Calculations with GPAW 26.7.0 at the r2SCAN level furnish the density, bulk modulus and shear modulus of the 13 crystals of two elements collected in the following table.

```
crystal	structure	density (g/cm³)	bulk modulus (GPa)	shear modulus (GPa)
NbB2	P6/mmm	6.88	298.00	211.9
MoSi2	I4/mmm	6.27	216.45	193.8
TaS	I4_1md	11.50	208.09	101.6
Be2Ge	antifluorite	3.88	99.05	62.2
CoGe2	rutile	6.84	121.80	56.3
GaP	wurtzite	4.07	90.25	55.3
Al2Ir	antifluorite	8.12	151.23	44.6
AlCu3	Fm-3m	7.44	152.01	43.4
ZrHf	R-3m	9.78	97.16	39.7
Li2S	antifluorite	1.64	41.69	34.5
LaMg	CsCl type	4.28	34.42	20.3
GaAs	NiAs type	6.27	82.29	20.3
CaTe	zinc blende	3.13	27.09	4.1
```

In most cases, the crystal with the higher bulk modulus of a given pair is also the one with the higher shear modulus. The tendency does not hold for AlCu3 and Be2Ge. Although the bulk modulus of AlCu3 is higher (152.01 GPa as against 99.05 GPa), its shear modulus of 43.4 GPa is lower than the 62.2 GPa of Be2Ge. Of the crystals in the table, NbB2 has the highest bulk modulus, at 298.00 GPa, and CaTe the lowest, at 27.09 GPa.